### Crystals of space group P312: density, formation energy and lattice parameter a

I used the unnamed code with LDA to calculate the density, formation energy and lattice parameter a of 8 crystals of space group P312, and the table lists the results. I obtained the mean atomic mass from the formula, not from the calculations.

| crystal | density (g/cm³) | mean atomic mass (u) | formation energy (eV/atom) | a (Å) |
|---|---|---|---|---|
| CrAl10W | 4.85 | 42 | -0.135 | 4.799 |
| TaAl10W | 5.79 | 53 | -0.178 | 4.876 |
| Al10WMo | 5.14 | 46 | -0.211 | 4.841 |
| SrNbAsS6 | 3.63 | 50 | -0.833 | 6.279 |
| SrNbPS6 | 3.38 | 45 | -0.909 | 6.128 |
| BaBiAsO6 | 6.40 | 57 | -1.842 | 5.240 |
| CaBiAsO6 | 6.14 | 47 | -1.847 | 5.170 |
| SrBiAsO6 | 6.29 | 52 | -1.853 | 5.208 |

Among these crystals, the density reaches its maximum of 6.40 g/cm³ for BaBiAsO6 and its minimum of 3.38 g/cm³ for SrNbPS6. As a tendency, the mean atomic mass and the density rise together: the crystals whose mean atomic mass is higher are mostly those whose density is higher. SrNbAsS6 does not fit this tendency: its mean atomic mass is higher than that of Al10WMo (50 u against 46 u), yet its density is lower (3.63 g/cm³ against 5.14 g/cm³). Although the atoms of SrNbAsS6 are heavier than those of Al10WMo, SrNbAsS6 has the lower density, because its volume per atom is 22.74 Å³ compared with 14.80 Å³. The 3 crystals that contain oxygen have a mean density of 6.28 g/cm³, and the others one of 4.56 g/cm³.